## Table of density and lattice parameter a for crystals with the cubic perovskite structure

Below are the density and lattice parameter a of 9 crystals with the cubic perovskite structure. Every value was computed with PBE using VASP.

<table>
<tr><th>crystal</th><th>density (g/cm³)</th><th>a (Å)</th></tr>
<tr><td>RbSnCl3</td><td>2.947</td><td>5.5931</td></tr>
<tr><td>LaGaO3</td><td>7.094</td><td>3.9164</td></tr>
<tr><td>KTaSe3</td><td>5.661</td><td>5.1177</td></tr>
<tr><td>ScFeTe3</td><td>5.986</td><td>5.1191</td></tr>
<tr><td>NaHgCl3</td><td>3.663</td><td>5.3083</td></tr>
<tr><td>HfPbO3</td><td>10.057</td><td>4.1525</td></tr>
<tr><td>LaTlO3</td><td>8.126</td><td>4.3082</td></tr>
<tr><td>CaPbO3</td><td>6.394</td><td>4.2485</td></tr>
<tr><td>RbEuCl3</td><td>3.186</td><td>5.6376</td></tr>
</table>

HfPbO3 has the highest density in the table, at 10.057 g/cm³, while RbSnCl3 has the lowest density, at 2.947 g/cm³. A higher density tends to go with a smaller lattice parameter a, although not in every case. One exception is ScFeTe3 against KTaSe3: ScFeTe3 has the higher density (5.986 g/cm³ against 5.661 g/cm³), yet its lattice parameter a is larger, at 5.1191 Å compared with 5.1177 Å. The 3 crystals that contain chlorine have a mean density of 3.265 g/cm³, compared with 7.220 g/cm³ for the rest.